**Work function and layer spacing of sheets that contain bromine**

The table below lists the work function and layer spacing of 10 sheets that contain bromine, all calculated with PBE+D3(BJ) in GPAW.

```
crystal,form,work function (eV),layer spacing (Å)
TiPBr,2 layers,5.487,7.658
GaCBr,"parallel, Br over C",5.457,10.213
TiBr3,2 layers,4.938,6.253
ZrTiAs2Br2,2 layers,4.880,6.189
ZrHfAs2Br2,2 layers,4.851,6.283
TiBrO,2 layers,4.775,8.002
Nb3Br8,3 layers,4.396,6.449
ZrPbPBr,2 layers,4.244,9.103
Ta3Br8,2 layers,4.073,6.560
LaBr2,2 layers,4.053,6.889
```

If we set the work function against the layer spacing, no clear pattern emerges for these crystals. TiPBr and GaCBr have nearly the same work function, 5.487 eV and 5.457 eV, yet their layer spacings differ clearly: 7.658 Å against 10.213 Å.